For each of 11 crystals of space group P4/nmm that contain nitrogen, the following table gives the lattice parameter a, formation energy and density as calculated with PET-OMat-S in UPET.

| crystal | a (Å) | formation energy (eV/atom) | density (g/cm³) |
|---|---|---|---|
| CrWN | 2.973 | -0.18 | 12.866 |
| TaAlN | 2.939 | -0.61 | 9.162 |
| NbCrN | 3.045 | -0.69 | 7.749 |
| NbMoN | 3.132 | -0.71 | 8.867 |
| TaMoN | 3.108 | -0.78 | 12.852 |
| HfPbN2 | 4.037 | -0.79 | 10.455 |
| LaVBN | 3.655 | -0.82 | 6.289 |
| ScInN2 | 3.266 | -0.82 | 6.338 |
| LaNiBN | 3.713 | -0.98 | 7.074 |
| ScGaN2 | 3.171 | -0.98 | 5.500 |
| BaHfN2 | 4.142 | -1.40 | 7.822 |

The lowest formation energy is found for BaHfN2 (-1.40 eV/atom), the highest formation energy for CrWN (-0.18 eV/atom). In most cases, a larger lattice parameter a goes together with a lower formation energy. Compared with ScGaN2, HfPbN2 has a larger lattice parameter a (4.037 Å vs. 3.171 Å) and still a higher formation energy (-0.79 eV/atom vs. -0.98 eV/atom), contrary to the trend.